Calculated effective hole mass, minimum direct gap, formation energy and density of crystals of three elements

For 11 crystals of three elements, the effective hole mass, minimum direct gap, formation energy and density were calculated in VASP 6.6.1 with r2SCAN+D3(BJ), and the table collects the results.

```
crystal           hole mass (mₑ)  minimum direct gap (eV)  formation energy (eV/atom)  density (g/cm³)
Hg2SO4 (P2/c)               0.51                    3.099                       -1.10            7.103
ZrSn3S8 (C2/m)              0.74                    1.350                       -0.87            4.228
WSeS (P-6m2)                0.71                    0.996                       -0.78            8.500
BiSbI6 (P312)               1.13                    2.174                       -0.72            5.303
In8Se5S3 (P3m1)             0.27                    0.967                       -0.69            5.146
In4Se3S (C2/m)              0.26                    0.974                       -0.68            5.228
Ga7InSe8 (P3m1)             0.32                    1.256                       -0.67            5.107
B2PN (Pmc2_1)               0.30                    1.209                       -0.47            3.217
Bi5Sb3Se12 (Pm)             1.35                    1.181                       -0.37            6.970
Bi5SbTe9 (Cm)               0.19                    0.625                       -0.25            7.407
Sb6Te7Se2 (C2/m)            0.11                    0.338                       -0.15            6.249
```

The minimum direct gap ranged from 0.338 eV for Sb6Te7Se2 to 3.099 eV for Hg2SO4. On the whole, the minimum direct gap rose with the effective hole mass, though not in every case. A counterexample was Bi5Sb3Se12 compared with Hg2SO4. Its effective hole mass of 1.35 mₑ exceeded the 0.51 mₑ of Hg2SO4, but its minimum direct gap of 1.181 eV was smaller than the 3.099 eV of Hg2SO4.